Calculated values: change in volume per atom, distance to the site's neighbours and maximum gap near the Fermi level of point defects in crystals that contain silicon

The table below lists change in volume per atom, distance to the site's neighbours and maximum gap near the Fermi level for 12 point defects in crystals that contain silicon, calculated with r2SCAN+rVV10 in the unnamed code.

```
crystal     crystal structure                      defect  change in volume (%)  mean distance to neighbours (Å)  max. gap near the Fermi level (eV)
HfSiO4               I4_1/amd   W-doped, cell of 48 atoms                 2.288                            1.867                               3.212
In2Si2O7                 C2/m  Ga-doped, cell of 44 atoms                 1.614                            1.820                               2.850
In2SiGeO7                  Cm  Al-doped, cell of 44 atoms                 0.081                            1.769                               2.427
SiO2                    I-42d                    6.25% Fe                 0.238                            1.770                               2.406
Si2Ge3SnN8                 Pm   S-doped, cell of 28 atoms                 4.362                            2.283                               2.236
Ni2SiO4                spinel  Cl-doped, cell of 28 atoms                 4.989                            2.110                               1.859
Cu2SiS3                Cmc2_1  As-doped, cell of 36 atoms                 0.950                            2.309                               1.215
CuSiO3                   Pmma  Fe-doped, cell of 30 atoms                -0.406                            1.863                               0.729
SiBi4Te7                P-3m1                    6.25% Pb                -0.812                            3.186                               0.562
Mg2Si            antifluorite  Ag-doped, cell of 48 atoms                -0.434                            2.762                               0.438
SiGe              zinc blende  Cu-doped, cell of 54 atoms                -0.214                            2.351                               0.242
Si                       Cmcm  Be-doped, cell of 36 atoms                -1.486                            2.227                               0.220
```

In most cases, the crystal with the larger maximum gap near the Fermi level has the smaller distance to the site's neighbours. W-doped HfSiO4 goes against this: its maximum gap near the Fermi level is larger than that of SiO2 with 6.25% Fe (3.212 eV against 2.406 eV), yet its distance to the site's neighbours is larger (1.867 Å against 1.770 Å). Distance to the site's neighbours ranges from 1.769 Å for Al-doped In2SiGeO7 to 3.186 Å for SiBi4Te7 with 6.25% Pb.